The table holds calculated shear modulus and band gap. It covers 13 crystals that contain zinc. The method is PBEsol, and the program is GPAW.

```json
[
  {"crystal": "ZnGeO2", "structure": "Pm", "shear modulus (GPa)": 17.2, "band gap (eV)": 1.66},
  {"crystal": "Zn2SeS", "structure": "R3m", "shear modulus (GPa)": 31.5, "band gap (eV)": 1.43},
  {"crystal": "ZnGaInTe4", "structure": "I-4", "shear modulus (GPa)": 18.9, "band gap (eV)": 0.96},
  {"crystal": "Ba2ZnTeO6", "structure": "Fm-3m", "shear modulus (GPa)": 62.0, "band gap (eV)": 0.81},
  {"crystal": "ZnBeGe2As2P2", "structure": "C2", "shear modulus (GPa)": 51.0, "band gap (eV)": 0.72},
  {"crystal": "ZnHg2Te3", "structure": "C2", "shear modulus (GPa)": 17.2, "band gap (eV)": 0.32},
  {"crystal": "ZnSiSbAs", "structure": "I2_12_12_1", "shear modulus (GPa)": 36.7, "band gap (eV)": 0.31},
  {"crystal": "Li2Zn2SbP", "structure": "P-4m2", "shear modulus (GPa)": 38.8, "band gap (eV)": 0.25},
  {"crystal": "ZnSnAs2", "structure": "I-42d", "shear modulus (GPa)": 32.4, "band gap (eV)": 0.00},
  {"crystal": "ZnCd3TeSe2S", "structure": "Amm2", "shear modulus (GPa)": 16.8, "band gap (eV)": 0.00},
  {"crystal": "ZnSe", "structure": "rock salt", "shear modulus (GPa)": 40.0, "band gap (eV)": 0.00},
  {"crystal": "ZnNi2Cu", "structure": "Heusler", "shear modulus (GPa)": 63.9, "band gap (eV)": 0.00},
  {"crystal": "Li2Zn", "structure": "P6/mmm", "shear modulus (GPa)": 19.5, "band gap (eV)": 0.00}
]
```

The shear modulus ranges from 16.8 GPa for ZnCd3TeSe2S to 63.9 GPa for ZnNi2Cu. In this table, shear modulus and band gap show no clear relation.